# Point defects in crystals that contain boron: calculated maximum shift of a host atom, outward shift of the neighbours and defect formation energy

Using GPAW 26.7.0 with PBE, we calculated the maximum shift of a host atom, outward shift of the neighbours and defect formation energy of 11 point defects in crystals that contain boron, and the results are collected in the table.

| crystal | crystal structure | defect | max. shift of a host atom (Å) | mean outward shift of neighbours (Å) | defect formation energy (eV) |
|---|---|---|---|---|---|
| AlBP2 | Pm | P vacancy (site 4 of 6), cell of 23 atoms | 1.0 | 0.3 | 2.74 |
| B2PN | P3m1 | P-on-N antisite, cell of 36 atoms | 0.3 | 0.2 | 0.06 |
| YB4 | P4/mbm | Y vacancy, cell of 39 atoms | 0.1 | 0.0 | 4.49 |
| MoB4 | Immm | Mo vacancy, cell of 24 atoms | 0.1 | −0.1 | 3.96 |
| B4SbP3 | P-43m | B vacancy, cell of 31 atoms | 0.5 | −0.1 | 1.61 |
| GaB2As3 | Imm2 | B vacancy, cell of 29 atoms | 0.3 | −0.1 | 1.42 |
| B6As | R-3m | B-on-As antisite, cell of 28 atoms | 0.2 | −0.1 | 3.92 |
| BP | – | B-on-P antisite, sheet, cell of 32 atoms | 0.1 | −0.1 | 2.54 |
| AlB2P3 | P3m1 | B-on-P antisite (next to 4 B), cell of 24 atoms | 0.2 | −0.1 | 2.80 |
| GaBBi2 | P3m1 | Ga vacancy, cell of 35 atoms | 0.4 | −0.3 | −0.63 |
| B2TeS2 | – | B-on-Te antisite, sheet, cell of 35 atoms | 1.1 | −0.9 | −0.94 |

Among all entries, the Y vacancy in YB4 shows the highest defect formation energy (4.49 eV) and the B-on-Te antisite in B2TeS2 the lowest (−0.94 eV). Across the table, defect formation energy mostly falls as maximum shift of a host atom increases, so a larger maximum shift of a host atom tends to mean a lower defect formation energy. Consider the P vacancy in AlBP2 and the P-on-N antisite in B2PN. Although the maximum shift of a host atom of the P vacancy in AlBP2 is larger (1.0 Å against 0.3 Å), its defect formation energy is higher: 2.74 eV against 0.06 eV.

Defect energies here are for neutral defects, with atoms exchanged with the pure elements.